**The effective electron mass and minimum direct gap of crystals of space group C222_1 that contain oxygen**

The table below lists the effective electron mass and minimum direct gap of 6 crystals of space group C222_1 that contain oxygen, calculated with r2SCAN in VASP. Structural relaxation had been carried out beforehand with PBEsol, and the resulting structures were used without further change. The mean atomic mass listed in the table is not a result of the calculations but follows directly from the chemical formula.

```
crystal,mean atomic mass (u),electron mass (mₑ),minimum direct gap (eV)
LaSb3O9,50,0.5,2.2
Na2ZnPbO4,48,0.3,1.2
LaAs3O9,39,0.7,3.6
Na2ZnSnO4,37,0.4,2.2
GeO2,35,0.5,4.2
Na2ZnSiO4,25,0.4,4.0
```

The largest minimum direct gap in the table belongs to GeO2, at 4.2 eV, while the smallest is that of Na2ZnPbO4, at 1.2 eV. On the whole, the minimum direct gap is smaller where the mean atomic mass is higher. The tendency does not hold for LaSb3O9 and Na2ZnPbO4. The mean atomic mass is 50 u for LaSb3O9 and 48 u for Na2ZnPbO4, but the minimum direct gap of LaSb3O9, 2.2 eV, is larger than the 1.2 eV of Na2ZnPbO4.

The present calculations say nothing about whether each crystal can be synthesised, and certain of them exist only on paper.